Listed below are the density, formation energy and volume per atom of 13 crystals that contain sodium. All values were obtained from calculations with SevenNet-0+D3(BJ) in SevenNet.

| crystal | density (g/cm³) | formation energy (eV/atom) | volume per atom (Å³) |
|---|---|---|---|
| KNa4AuSb2 (R-3m) | 4.31 | −0.47 | 27.55 |
| KNa4AgSb2 (R-3m) | 3.64 | −0.40 | 27.48 |
| KNa4CuSb2 (R-3m) | 3.46 | −0.36 | 26.27 |
| NaMgHI2 (P2/m) | 4.11 | −1.01 | 24.42 |
| Na3AlGeSe (Ima2) | 2.83 | −0.51 | 24.22 |
| K3NaTe2O8 (P-3m1) | 3.53 | −1.50 | 17.59 |
| NaMgHCl2 (P2/m) | 2.27 | −1.41 | 17.41 |
| NaLi3Ta2Nb2O12 (Cm) | 4.39 | −2.46 | 14.82 |
| NaNbO3 (R-3) | 4.19 | −2.48 | 12.99 |
| NaLaTi2O6 (Fm-3m) | 5.04 | −3.12 | 11.65 |
| NaTi2BiO6 (P4/mmm) | 6.05 | −2.50 | 11.64 |
| NaLiTa2O6 (R3) | 7.13 | −2.75 | 11.37 |
| Na5Li3F8 (I4/mmm) | 2.74 | −2.82 | 10.91 |

The highest formation energy in the table is found for KNa4CuSb2 (−0.36 eV/atom), the lowest for NaLaTi2O6 (−3.12 eV/atom). For most entries, a higher formation energy is accompanied by a larger volume per atom. This does not hold for KNa4CuSb2 and KNa4AuSb2. The formation energy of KNa4CuSb2 is higher (−0.36 eV/atom against −0.47 eV/atom), but its volume per atom is smaller (26.27 Å³ against 27.55 Å³). The tendency is also not followed by NaLiTa2O6 and NaLaTi2O6. For NaLiTa2O6, the formation energy (−2.75 eV/atom) is higher than for NaLaTi2O6 (−3.12 eV/atom), but the volume per atom (11.37 Å³) is smaller than for NaLaTi2O6 (11.65 Å³). Along KNa4CuSb2 −0.36 eV/atom, KNa4AgSb2 −0.40 eV/atom, KNa4AuSb2 −0.47 eV/atom, where only one element moves down its group, each step is accompanied by a fall in the formation energy.